For 18 crystals that contain cobalt, the table gives the formation energy, density and mean nearest-neighbour distance as PBEsol calculations in VASP 6.6.1 yield them. Unlike the other columns, the mean atomic mass needs no calculation, since the formula fixes it.

```
crystal         structure  formation energy (eV/atom)  density (g/cm³)  mean atomic mass (u)  mean nearest-neighbour distance (Å)
Ta4CoNi            P4/mmm                      0.3138             13.8                 140.2                                2.540
Hf3Zn2Ga3Co           P-6                     -0.4134             10.8                 103.8                                2.541
Mn2CoIr              C2/m                     -0.0267             13.3                  90.3                                2.432
CoPt3Si8             Pmmm                     -0.5435              8.0                  72.4                                2.378
Hf3Co4Ni2Si6         C2/m                     -0.8267              9.0                  70.5                                2.340
Fe2Co2NiRu           I4mm                      0.0659              9.7                  64.9                                2.470
CoSiGe              P-62m                      0.1684              6.6                  53.2                                2.405
Al6Co2NiCuRh2        Pmm2                     -0.7138              6.8                  50.7                                2.480
Co4Si3Ge           Pmc2_1                     -0.5266              7.0                  49.1                                2.271
CoRuSi4          I4_1/amd                     -0.4441              5.5                  45.4                                2.326
RbKCo2O3             R-3m                     -0.9494              3.0                  41.5                                2.092
Ti2Al3Co             P4mm                     -0.3292              4.5                  39.3                                2.601
InCo3O6                R3                     -1.1971              6.9                  38.8                                1.895
BeCo2Si           Heusler                     -0.6762              6.9                  38.7                                2.298
CoNi4Si10          I4/mmm                     -0.4952              4.9                  38.3                                2.310
Sr2VCoO6           P4/mmm                     -2.4193              5.8                  38.1                                2.026
Al3Co          Cu3Au type                     -0.2201              4.4                  35.0                                2.660
Fe5CoNi2B8             Pm                     -0.4317              7.3                  33.9                                1.949
```

At the top of the range in density stands Ta4CoNi with 13.8 g/cm³. At the bottom stands RbKCo2O3 with 3.0 g/cm³. A higher mean atomic mass usually goes with a higher density, although the trend is not strict. Compare CoRuSi4 with Fe5CoNi2B8: the mean atomic mass of CoRuSi4, 45.4 u, exceeds that of Fe5CoNi2B8, 33.9 u, yet the density of CoRuSi4, 5.5 g/cm³, is lower than the 7.3 g/cm³ of Fe5CoNi2B8. The lower density of CoRuSi4 compared with Fe5CoNi2B8 comes from a larger volume per atom: 13.6 Å³, against 7.7 Å³. This outweighs the heavier atoms of CoRuSi4. A further exception involves RbKCo2O3 and Sr2VCoO6. The mean atomic mass of RbKCo2O3 is higher than that of Sr2VCoO6 (41.5 u versus 38.1 u), but the density of RbKCo2O3, at 3.0 g/cm³, is lower than the 5.8 g/cm³ of Sr2VCoO6. Although its atoms are heavier, RbKCo2O3 is less dense than Sr2VCoO6. The reason is the volume per atom, which is 23.0 Å³ for RbKCo2O3 and 10.9 Å³ for Sr2VCoO6.